# How crystals of space group Immm compare in mean nearest-neighbour distance and density

Calculations with PET-OMat-S in UPET supply the mean nearest-neighbour distance and density of 15 crystals of space group Immm, which the following table sets side by side. One column, the mean atomic mass, stands apart: the formula determines it, not the calculations.

```
crystal     mean atomic mass (u)  mean nearest-neighbour distance (Å)  density (g/cm³)
HgPb2Te3                   166.3                               3.1674             8.30
Pb3TeSe2                   151.2                               3.1170             7.89
ZrWGe2                     105.1                               2.6456             9.85
Y3Ga8                       75.0                               2.6555             6.10
MnFeNi5Pt                   74.9                               2.5128            10.48
Al3CoPtRh                   73.0                               2.5429             9.08
NiCu2                       61.9                               2.5112             9.05
Al6Co2Pt                    52.8                               2.4619             5.51
Zn2CdO3                     48.5                               2.1555             7.06
Ni4PdSi10                   41.5                               2.3643             4.95
Y2AlN3                      41.1                               2.2406             5.31
Co3Ni2Si10                  38.3                               2.3051             4.93
ZrTi2N3                     38.2                               2.1365             6.01
Mg4CdO5                     29.0                               2.1246             4.56
AlFeF5                      25.4                               1.8418             3.42
```

Crystals with a larger mean nearest-neighbour distance mostly have a higher mean atomic mass as well. The trend does not hold for Co3Ni2Si10 and Zn2CdO3. The mean nearest-neighbour distance of Co3Ni2Si10 (2.3051 Å) exceeds that of Zn2CdO3 (2.1555 Å), while the mean atomic mass of Co3Ni2Si10 (38.3 u) is lower than the 48.5 u of Zn2CdO3. The largest mean nearest-neighbour distance belongs to HgPb2Te3 (3.1674 Å) and the smallest to AlFeF5 (1.8418 Å).